This data set lists the outward shift of the neighbours and maximum shift of a host atom of 19 point defects in crystals that contain phosphorus, all calculated with GFN1-xTB in tblite 0.8.0.

```json
[
  {"crystal": "Al4Ga4As3P5", "crystal structure": "Cm", "defect": "As-on-P antisite (site 1 of 5), cell of 32 atoms", "mean outward shift of neighbours (Å)": 0.04, "max. shift of a host atom (Å)": 0.05},
  {"crystal": "Al2AsP", "crystal structure": "P3m1", "defect": "As-on-P antisite, +1.2% biaxial strain in the (0001) plane, cell of 36 atoms", "mean outward shift of neighbours (Å)": 0.05, "max. shift of a host atom (Å)": 0.05},
  {"crystal": "AlIn5As2P4", "crystal structure": "P3m1", "defect": "P-on-As antisite (next to 4 In), cell of 36 atoms", "mean outward shift of neighbours (Å)": -0.05, "max. shift of a host atom (Å)": 0.06},
  {"crystal": "Al6As5P", "crystal structure": "P3m1", "defect": "P-on-As antisite (site 4 of 5), cell of 36 atoms", "mean outward shift of neighbours (Å)": -0.05, "max. shift of a host atom (Å)": 0.06},
  {"crystal": "AlP", "crystal structure": "zinc blende", "defect": "P-on-Al antisite, cell of 32 atoms", "mean outward shift of neighbours (Å)": 0.06, "max. shift of a host atom (Å)": 0.06},
  {"crystal": "Al3Ga2In2P7", "crystal structure": "I-4m2", "defect": "Al-on-Ga antisite, cell of 28 atoms", "mean outward shift of neighbours (Å)": -0.05, "max. shift of a host atom (Å)": 0.06},
  {"crystal": "Al4As3P", "crystal structure": "Pmm2", "defect": "P-on-As antisite (site 1 of 2), cell of 32 atoms", "mean outward shift of neighbours (Å)": -0.05, "max. shift of a host atom (Å)": 0.06},
  {"crystal": "AlGa2As2P", "crystal structure": "I-4m2", "defect": "Al-on-Ga antisite, cell of 30 atoms", "mean outward shift of neighbours (Å)": -0.07, "max. shift of a host atom (Å)": 0.08},
  {"crystal": "Al2In2AsP3", "crystal structure": "Pm", "defect": "P-on-As antisite, cell of 32 atoms", "mean outward shift of neighbours (Å)": -0.05, "max. shift of a host atom (Å)": 0.12},
  {"crystal": "AlGa4In3P8", "crystal structure": "Pm", "defect": "Ga-on-In antisite (site 1 of 3), cell of 32 atoms", "mean outward shift of neighbours (Å)": -0.15, "max. shift of a host atom (Å)": 0.17},
  {"crystal": "ScAl2GaP4", "crystal structure": "P4/mmm", "defect": "P vacancy (next to 4 Al, 1 Ga and 1 Sc), +3% biaxial strain in the (001) plane, cell of 31 atoms", "mean outward shift of neighbours (Å)": 0.15, "max. shift of a host atom (Å)": 0.18},
  {"crystal": "Al2GaAs2P", "crystal structure": "P3m1", "defect": "P-on-Ga antisite, cell of 24 atoms", "mean outward shift of neighbours (Å)": 0.10, "max. shift of a host atom (Å)": 0.24},
  {"crystal": "B3AsP2", "crystal structure": "P3m1", "defect": "B vacancy (next to 1 As and 3 P), cell of 23 atoms", "mean outward shift of neighbours (Å)": -0.16, "max. shift of a host atom (Å)": 0.24},
  {"crystal": "Al2InAs2P", "crystal structure": "Imm2", "defect": "Al-on-In antisite, cell of 30 atoms", "mean outward shift of neighbours (Å)": -0.24, "max. shift of a host atom (Å)": 0.28},
  {"crystal": "Al2In2As3P", "crystal structure": "R3m", "defect": "As vacancy (next to 4 In), cell of 31 atoms", "mean outward shift of neighbours (Å)": -0.59, "max. shift of a host atom (Å)": 0.71},
  {"crystal": "Al2Ga2SbP3", "crystal structure": "R3m", "defect": "Sb vacancy, cell of 31 atoms", "mean outward shift of neighbours (Å)": -0.50, "max. shift of a host atom (Å)": 0.74},
  {"crystal": "Ga5As3P2", "crystal structure": "I-4m2", "defect": "As vacancy (site 1 of 2), cell of 29 atoms", "mean outward shift of neighbours (Å)": -0.16, "max. shift of a host atom (Å)": 0.77},
  {"crystal": "In6As5P", "crystal structure": "Cm", "defect": "As vacancy (site 2 of 5), cell of 35 atoms", "mean outward shift of neighbours (Å)": -0.58, "max. shift of a host atom (Å)": 0.83},
  {"crystal": "In4SbP3", "crystal structure": "Amm2", "defect": "In vacancy (next to 3 P and 1 Sb), cell of 31 atoms", "mean outward shift of neighbours (Å)": -0.73, "max. shift of a host atom (Å)": 2.23}
]
```

As a rule, though not without exceptions, the crystals whose maximum shift of a host atom is larger are those whose outward shift of the neighbours is smaller. An example that runs the other way is the P vacancy in ScAl2GaP4, whose maximum shift of a host atom of 0.18 Å is larger than the 0.06 Å of the P-on-As antisite in AlIn5As2P4, while its outward shift of the neighbours, 0.15 Å, is larger than the -0.05 Å found for the P-on-As antisite in AlIn5As2P4. The outward shift of the neighbours is largest for the P vacancy in ScAl2GaP4, with 0.15 Å, and smallest for the In vacancy in In4SbP3, with -0.73 Å. The 15 crystals that contain aluminium have a mean outward shift of the neighbours of -0.09 Å, compared with -0.41 Å for the rest.